Given: the band gap, ionisation energy and electron affinity of 7 films that contain hafnium, as calculated with optB88-vdW in CP2K 2026.2. Structures: relaxed with PBEsol before the calculations reported here.

| crystal | crystal structure | film | band gap (eV) | ionisation energy (eV) | electron affinity (eV) |
|---|---|---|---|---|---|
| HfTiO4(010) | P2_1/m | 3.8 Å | 4.1 | 7.86 | 3.738 |
| Cs2HfCl6(111) | Fm-3m | 11.9 Å | 4.3 | 7.04 | 2.716 |
| Hf3S2O4(100) | – | 8 Å, S at the surface | 1.6 | 6.81 | 5.204 |
| HfO2(100) | – | 7 Å, O at the surface | 3.7 | 6.05 | 2.313 |
| HfTeO(11-20) | P3m1 | 3.5 Å | 2.1 | 6.00 | 3.878 |
| Hf3Se2O4(100) | – | 8 Å, Se at the surface | 0.9 | 5.79 | 4.927 |
| SrHfBiSb(11-20) | R3m | 4.3 Å | 0.8 | 4.33 | 3.510 |

As a tendency, the band gap is larger where the ionisation energy is higher. HfTiO4(010) breaks this tendency: its ionisation energy is higher than that of Cs2HfCl6(111) (7.86 eV against 7.04 eV), yet its band gap is smaller (4.1 eV against 4.3 eV).